Calculated density, electronic permittivity, lattice parameter c and volume per atom of crystals of space group I4/m that contain oxygen

Listed below are 6 crystals of space group I4/m that contain oxygen with their density, electronic permittivity, lattice parameter c and volume per atom. All values were computed with r2SCAN using the unnamed code.

| crystal | density (g/cm³) | electronic relative permittivity | c (Å) | volume per atom (Å³) |
|---|---|---|---|---|
| Sr4CaO5 | 4.734 | 3.52 | 5.10 | 16.50 |
| Ba4CaO5 | 5.626 | 3.87 | 5.42 | 19.76 |
| Sr2MgWO6 | 6.438 | 4.05 | 7.97 | 12.36 |
| Sr2ZnWO6 | 6.925 | 4.39 | 8.03 | 12.48 |
| Ca2ZnWO6 | 6.032 | 4.49 | 7.87 | 11.71 |
| Sr2ZrTiO6 | 5.281 | 4.84 | 8.10 | 12.90 |

No crystal in the table exceeds Sr2ZrTiO6 in electronic permittivity (4.84), and none falls below Sr4CaO5 (3.52). The table shows a broad positive relation between electronic permittivity and lattice parameter c: a higher electronic permittivity usually accompanies a larger lattice parameter c. A deviation: Ca2ZnWO6 has electronic permittivity 4.49 and lattice parameter c 7.87 Å, while Sr2MgWO6 has electronic permittivity 4.05 and lattice parameter c 7.97 Å. Although the electronic permittivity of Ca2ZnWO6 is higher, its lattice parameter c is smaller. Crystals that contain calcium (3 in the table) average 3.96 in electronic permittivity, against 4.43 for the others.